### Calculated band gap and electron affinity of films that contain bromine

Below are 9 films that contain bromine with their band gap and electron affinity. All values were calculated with HSE06 using the unnamed plane-wave code. The structures used here come from an earlier relaxation with PBEsol.

```
crystal             crystal structure                               film  band gap (eV)  electron affinity (eV)
Cs3Rb3IBr2Cl3(100)               Cmm2                              8.7 Å           4.67                   1.053
LiCuBrCl(11-20)                  P3m1                              3.9 Å           4.13                   2.143
Cd2H2BrClO2(11-20)               P3m1                              9.2 Å           3.99                   3.604
Na3LiAgBr2Cl3(100)               Imm2                              7.9 Å           3.97                   2.548
Cs2TiBr3Cl3(11-20)                R3m                             11.1 Å           2.92                   4.370
CsVBr3(11-20)                P6_3/mmc                             14.9 Å           2.54                   2.234
Sr10Br2N5F3(001)                    –            13 Å, Br at the surface           2.11                   2.175
GaAgBrN(11-20)                    R3m                              5.0 Å           1.69                   4.458
Ge3Br(111)                          –  10 Å, H-capped, Br at the surface           0.97                   4.909
```

In most cases, the crystals with a larger electron affinity show a smaller band gap. Cd2H2BrClO2(11-20) doesn't follow this tendency: its electron affinity is larger than that of Sr10Br2N5F3(001) (3.604 eV against 2.175 eV), yet its band gap is larger (3.99 eV against 2.11 eV).